### Table of shear modulus, elastic constant C13 and Poisson's ratio for crystals that contain bismuth

Below are 10 crystals that contain bismuth with their shear modulus, elastic constant C13 and Poisson's ratio. Every value comes from a PET-MAD-S 1.6 calculation in UPET.

| crystal | shear modulus (GPa) | C13 (GPa) | Poisson's ratio |
|---|---|---|---|
| Al2BiAs (P3m1) | 29.48 | 26.95 | 0.2699 |
| Sr2Ag2BiAs (P-6m2) | 27.12 | 20.59 | 0.2493 |
| Ca2Bi (I4/mmm) | 24.93 | 13.92 | 0.1841 |
| Ba2VBiN4 (P4mm) | 23.04 | 62.27 | 0.3823 |
| La2BiTe (I4_1/amd) | 21.17 | 14.60 | 0.3092 |
| ZnSnBi2 (R3m) | 17.01 | 19.94 | 0.2984 |
| Ca4InBi (P4mm) | 16.77 | 21.12 | 0.2564 |
| GaInBi2 (R-3m) | 16.16 | 39.78 | 0.3406 |
| KSnBi (P6_3mc) | 12.74 | 11.37 | 0.2355 |
| LiBiCl6 (R-3) | 10.25 | 10.34 | 0.2281 |

The Poisson's ratio ranges from 0.1841 for Ca2Bi to 0.3823 for Ba2VBiN4. In general, the elastic constant C13 is higher where the Poisson's ratio is higher, though not in every case. La2BiTe and Ca4InBi go against the tendency. With 0.3092 against 0.2564, the Poisson's ratio of La2BiTe is higher, while its elastic constant C13, 14.60 GPa, is lower than that of Ca4InBi, 21.12 GPa.